## Calculated mean nearest-neighbour distances of crystals of space group C2

For 10 crystals of space group C2, the mean nearest-neighbour distances given below were obtained from MACE-MPA-0+D3(BJ) calculations performed with MACE 0.3.16. The mean atomic mass was obtained from the formula and not from the calculations.

```
crystal,mean nearest-neighbour distance (Å),mean atomic mass (u)
Bi4S3O3,2.3920,98
YScN2,2.2861,40
Ge2SnS6,2.2611,51
Zr2HfTiS6O2,2.2206,53
Sb4S3O3,2.1729,63
As4S3O3,1.9740,44
K2Ag2SiGeO6,1.9501,41
P4S3O3,1.8059,27
Ti2GeO6,1.7846,29
LaAlSi2O7,1.7159,30
```

In general, a higher mean atomic mass is accompanied by a larger mean nearest-neighbour distance. Not all crystals follow this pattern. The mean atomic mass is higher for Sb4S3O3 (63 u) than for YScN2 (40 u), whereas the mean nearest-neighbour distance of Sb4S3O3 (2.1729 Å) is smaller than that of YScN2 (2.2861 Å).

In the series P4S3O3 1.8059 Å, As4S3O3 1.9740 Å, Sb4S3O3 2.1729 Å, Bi4S3O3 2.3920 Å, the mean nearest-neighbour distance increases consistently as one element moves down its group. Of all entries, Bi4S3O3 shows the largest mean nearest-neighbour distance, 2.3920 Å, and LaAlSi2O7 the smallest, 1.7159 Å.